With r2SCAN in VASP 6.6.1, the density of states near the Fermi level and mean nearest-neighbour distance were calculated for 16 crystals of space group Pmma. The table collects the results. The mean atomic mass is not a result of the calculations. It follows directly from the chemical formula.

```
crystal  mean atomic mass (u)  DOS within 0.2 eV of the Fermi level (states/eV per atom)  mean nearest-neighbour distance (Å)
TiPd                       77                                                      1.035                                2.726
NbIr                      143                                                      0.902                                2.762
NiMo                       77                                                      0.845                                2.583
RhW                       143                                                      0.703                                2.709
NbAg                      100                                                      0.594                                2.762
IrW                       188                                                      0.590                                2.726
VMoN2                      44                                                      0.484                                2.103
NbWCO                      76                                                      0.484                                2.114
TiPtSi2                    75                                                      0.455                                2.526
HfPtSi2                   107                                                      0.431                                2.545
ZrTaN2                     75                                                      0.400                                2.242
HfNiSi2                    73                                                      0.364                                2.420
SnC                        65                                                      0.316                                2.042
GeC                        42                                                      0.188                                1.923
Si3Sn                      51                                                      0.090                                2.420
Si3C                       24                                                      0.071                                1.998
```

The highest density of states near the Fermi level in the table belongs to TiPd, at 1.035 states/eV per atom, and the lowest to Si3C, at 0.071 states/eV per atom. Across the table, a higher density of states near the Fermi level is mostly found in crystals whose mean nearest-neighbour distance is larger. One exception is HfNiSi2: its mean nearest-neighbour distance is larger than that of VMoN2 (2.420 Å against 2.103 Å), yet its density of states near the Fermi level is lower, at 0.364 states/eV per atom against 0.484 states/eV per atom. IrW and NiMo form a further exception. The mean nearest-neighbour distance of IrW, 2.726 Å, is larger than the 2.583 Å of NiMo, whereas the density of states near the Fermi level of IrW, 0.590 states/eV per atom, is lower than the 0.845 states/eV per atom of NiMo. A mean density of states near the Fermi level of 0.282 states/eV per atom is found for the 5 crystals that contain silicon, and one of 0.595 states/eV per atom for all others.